Calculated density of states near the Fermi level and density of crystals of space group P4/nmm

This table presents the density of states near the Fermi level and density of 15 crystals of space group P4/nmm. The values were computed with PBE using VASP 6.6.1.

```json
[
  {"crystal": "NiRu", "DOS within 0.2 eV of the Fermi level (states/eV per atom)": 1.37, "density (g/cm³)": 10.66},
  {"crystal": "ZrHfN2", "DOS within 0.2 eV of the Fermi level (states/eV per atom)": 0.31, "density (g/cm³)": 10.39},
  {"crystal": "LuRh2As2", "DOS within 0.2 eV of the Fermi level (states/eV per atom)": 0.50, "density (g/cm³)": 9.97},
  {"crystal": "TaSiAs", "DOS within 0.2 eV of the Fermi level (states/eV per atom)": 0.25, "density (g/cm³)": 9.63},
  {"crystal": "GaAuTe2", "DOS within 0.2 eV of the Fermi level (states/eV per atom)": 0.42, "density (g/cm³)": 8.69},
  {"crystal": "RuSi", "DOS within 0.2 eV of the Fermi level (states/eV per atom)": 0.50, "density (g/cm³)": 8.00},
  {"crystal": "SmRuSi", "DOS within 0.2 eV of the Fermi level (states/eV per atom)": 2.66, "density (g/cm³)": 7.53},
  {"crystal": "SrCu2Sb2", "DOS within 0.2 eV of the Fermi level (states/eV per atom)": 0.33, "density (g/cm³)": 6.62},
  {"crystal": "VMnP", "DOS within 0.2 eV of the Fermi level (states/eV per atom)": 0.77, "density (g/cm³)": 6.25},
  {"crystal": "AlMoN", "DOS within 0.2 eV of the Fermi level (states/eV per atom)": 0.44, "density (g/cm³)": 6.10},
  {"crystal": "ScAgC2", "DOS within 0.2 eV of the Fermi level (states/eV per atom)": 0.22, "density (g/cm³)": 5.65},
  {"crystal": "SnSO", "DOS within 0.2 eV of the Fermi level (states/eV per atom)": 0.50, "density (g/cm³)": 5.48},
  {"crystal": "MoSO", "DOS within 0.2 eV of the Fermi level (states/eV per atom)": 0.53, "density (g/cm³)": 5.15},
  {"crystal": "MgMnGe", "DOS within 0.2 eV of the Fermi level (states/eV per atom)": 0.57, "density (g/cm³)": 5.14},
  {"crystal": "LiFeP", "DOS within 0.2 eV of the Fermi level (states/eV per atom)": 0.52, "density (g/cm³)": 3.90}
]
```

Among the crystals in the table, NiRu has the highest density, at 10.66 g/cm³, while LiFeP has the lowest, at 3.90 g/cm³. The values of the density and the density of states near the Fermi level vary independently of each other in this table, as far as can be seen.